For this exercise I calculated the volume per atom and shear modulus of 11 crystals of space group Cm with PET-MAD-S 1.6+D3(BJ), running UPET 0.3.1, and collected the results in the table below. The formula alone fixes the mean atomic mass, so this column does not depend on the calculations.

```
crystal     volume per atom (Å³)  mean atomic mass (u)  shear modulus (GPa)
ScB7N8                       9.4                  14.5                 81.2
Al3AsP2                     21.0                  36.3                 45.7
Si2SeS3                     25.5                  38.6                  7.1
AlGa2In3N6                  13.1                  49.6                 78.6
Mg3CdSe2S2                  24.7                  50.9                 18.2
Al6Sb3AsP2                  24.9                  55.3                 33.1
Zn4TeSeS2                   22.0                  66.5                 30.7
Nb2Br7Cl                    28.5                  78.1                  8.8
W2SnSe2S4                   20.6                  85.8                 30.5
Ga6Te4SeS                   28.6                  86.6                 13.3
AlIn7Te8                    34.9                 115.7                 13.4
```

Of all entries, ScB7N8 has the highest shear modulus, at 81.2 GPa, and Si2SeS3 the lowest, at 7.1 GPa. I see a tendency for shear modulus and volume per atom to move in opposite directions, with some exceptions. Among the exceptions I count AlIn7Te8 and Si2SeS3. Here the crystal with the higher shear modulus, AlIn7Te8 (13.4 GPa against 7.1 GPa), has the larger volume per atom (34.9 Å³ against 25.5 Å³).